### Volume per atom, Poisson's ratio and shear modulus of crystals that contain phosphorus

Calculations with r2SCAN, run in the unnamed plane-wave code, supplied the volume per atom, Poisson's ratio and shear modulus of the 11 crystals that contain phosphorus collected in the table below.

```
crystal              volume per atom (Å³)  Poisson's ratio  shear modulus (GPa)
ZrIrP2 (P4/nmm)                      16.0            0.326                 66.0
Al2Ga2Sb2PN (P2)                     21.2            0.301                 35.0
Co2P (antifluorite)                  11.1            0.286                121.6
AlInAsP (P3m1)                       24.2            0.276                 37.5
GaIn3As2P2 (Amm2)                    25.6            0.275                 34.9
Al5InP6 (Pmm2)                       21.3            0.265                 48.3
Al3GaP4 (Pm)                         20.5            0.259                 51.6
Al3AsP2 (P3m1)                       21.3            0.258                 49.3
AlGa3P4 (P-4m2)                      20.3            0.238                 56.1
Ga4SbAs2P (P-42m)                    23.5            0.232                 45.3
MoP2 (Cmc2_1)                        14.8            0.201                135.7
```

At one end of the range stands ZrIrP2, whose Poisson's ratio of 0.326 is the highest here. At the other end is MoP2, with 0.201. Knowing the shear modulus of a crystal here says little about its Poisson's ratio, as the two do not follow each other in any clear way.